### Crystals of space group Pmm2: refractive index at 589 nm, refractive index at 193 nm and extinction coefficient at 193 nm

This table gives calculated refractive index at 589 nm, refractive index at 193 nm and extinction coefficient at 193 nm for 6 crystals of space group Pmm2. The calculations used PBEsol and were run in VASP 6.6.1. No calculation was needed for the mean atomic mass. It is fixed by each formula. Keep in mind that some of these crystals have only been described on paper. The calculations do not tell us whether all of them can be made.

```
crystal,refractive index at 589 nm,refractive index at 193 nm,mean atomic mass (u),extinction coefficient at 193 nm
Ag3Au3Sn2,2.060,1.2,143.99,1.66
AlGaTeS2,3.083,2.1,57.69,1.90
TiAlCu6,3.569,1.2,57.02,2.09
GaInSbAs,3.835,0.8,95.31,2.21
ZnIn2SnSb4,3.925,0.7,112.60,2.01
GaBSbAs,4.486,1.1,69.30,2.67
```

The extinction coefficient at 193 nm mostly goes up with the refractive index at 589 nm. ZnIn2SnSb4 and TiAlCu6 run the other way. The refractive index at 589 nm of ZnIn2SnSb4, at 3.925, is higher than the 3.569 of TiAlCu6, yet the extinction coefficient at 193 nm of ZnIn2SnSb4 is lower, at 2.01 against 2.09.